**Table of distance to the site's neighbours and change in volume per atom for point defects in crystals that contain phosphorus**

I computed the distance to the site's neighbours and change in volume per atom of 14 point defects in crystals that contain phosphorus at the r2SCAN level with VASP 6.6.1, and the table below summarizes the values.

| crystal | crystal structure | defect | mean distance to neighbours (Å) | change in volume (%) |
|---|---|---|---|---|
| In6SbAsP4 | Cm | 25% Se | 2.758 | 5.033 |
| ZrOsP | P-62m | Se-doped, cell of 27 atoms | 2.636 | 1.214 |
| CdSnP2 | I-42d | Sb-doped, cell of 32 atoms | 2.597 | 0.876 |
| ZnSiAsP | Cc | Ge-doped, cell of 32 atoms | 2.379 | 0.641 |
| Al3AsP2 | P3m1 | Ge-doped, cell of 24 atoms | 2.454 | 0.332 |
| SrZn2P2 | P-3m1 | Al-doped, cell of 30 atoms | 2.410 | 0.258 |
| Al2Ga3InP6 | Pmm2 | 8.33% S | 2.437 | 0.001 |
| B6AsP5 | Cm | S-doped, cell of 36 atoms | 1.996 | -0.116 |
| AlGa2In3P6 | P3m1 | Si-doped, cell of 36 atoms | 2.315 | -0.235 |
| Al3Ga2P5 | Cm | 16.7% Zn | 2.362 | -0.323 |
| NbP | I4_1md | W-doped, cell of 36 atoms | 2.506 | -0.565 |
| GaBP2 | P-4m2 | 25% Si | 2.260 | -1.692 |
| CdSiP2 | I-42d | 25% Ga | 2.429 | -2.285 |
| AlGa4P5 | Imm2 | 10% C | 2.022 | -4.722 |

As a rule, though with some exceptions, I find a larger distance to the site's neighbours for crystals whose change in volume per atom is larger. The tendency does not hold for Ge-doped ZnSiAsP and W-doped NbP. The change in volume per atom of Ge-doped ZnSiAsP is larger (0.641 %, against -0.565 % for W-doped NbP). Its distance to the site's neighbours is smaller (2.379 Å, against 2.506 Å). A similar departure occurs for S-doped B6AsP5 relative to CdSiP2 with 25% Ga: the change in volume per atom is larger for S-doped B6AsP5 (-0.116 % versus -2.285 %), but the distance to the site's neighbours is smaller for S-doped B6AsP5 (1.996 Å versus 2.429 Å). The change in volume per atom ranges from -4.722 % for AlGa4P5 with 10% C to 5.033 % for In6SbAsP4 with 25% Se. I find a mean change in volume per atom of 1.473 % for the 4 crystals that contain arsenic, and -0.747 % for the rest.